Calculation setup: PBE, code PySCF 2.15.1. The table gives band gaps for 10 crystals of space group Fm-3m. Structures were not relaxed at this level but taken from a PBEsol relaxation. Unlike the other columns, mean atomic mass follows from the formula and was not calculated.

```
crystal     band gap (eV)  mean atomic mass (u)
Li6Br3N               2.3                    30
Na2MnF6               2.8                    24
Ta3Nb                 0.0                   159
Ca2ZrSnO6             3.8                    39
Ba2HfTiO6             2.4                    60
CsLiTa2O6             2.1                    60
Cs2SnI6               0.0                   127
Cs2GePbBr6            0.9                   103
TaNb3                 0.0                   115
Cs2PtCl6              2.0                    75
```

The 3 crystals that contain oxygen have a mean band gap of 2.8 eV, the rest a mean of 1.1 eV. As mean atomic mass goes up, band gap mostly goes down: entries with a higher mean atomic mass usually show a smaller band gap. The tendency breaks for Ca2ZrSnO6 and Li6Br3N. Although the mean atomic mass of Ca2ZrSnO6 (39 u) is higher than that of Li6Br3N (30 u), the band gap of Ca2ZrSnO6 (3.8 eV) is larger than that of Li6Br3N (2.3 eV).